Using VASP, we computed the formation energy, Debye temperature, shear modulus and lattice parameter a of 15 crystals of the Cu3Au type at the r2SCAN level. The results are listed in the table.

```
crystal  formation energy (eV/atom)  elastic Debye temperature (K)  shear modulus (GPa)  a (Å)
TaHg3                          0.44                          199.7                 42.7  4.305
Pd3Ir                          0.14                          342.8                 91.5  3.889
CuAg3                          0.08                          267.0                 40.8  3.995
MnAg3                          0.06                          246.0                 32.9  4.091
Ag3Pt                         -0.02                          227.5                 38.7  4.055
Fe3As                         -0.07                          417.3                 67.6  3.706
Mn3Si                         -0.15                          537.2                 95.4  3.692
FePd3                         -0.16                          360.1                 74.5  3.863
MnNi3                         -0.21                          499.7                 97.3  3.551
FePt3                         -0.29                          302.2                 88.7  3.891
Zr3Ga                         -0.36                          347.3                 57.2  4.344
La3In                         -0.39                          172.4                 18.5  5.077
CaIn3                         -0.40                          217.4                 23.3  4.690
AlPd3                         -0.61                          330.0                 57.1  3.875
ScPt3                         -1.13                          326.7                100.6  3.984
```

- With a formation energy of 0.44 eV/atom, TaHg3 stands at the upper end of the range, while ScPt3, at -1.13 eV/atom, marks the lower end.
- Within this set, the formation energy and the shear modulus show no clear relation to each other.
- The mean formation energy is -0.48 eV/atom among the 3 crystals that contain platinum and -0.14 eV/atom among the remaining ones.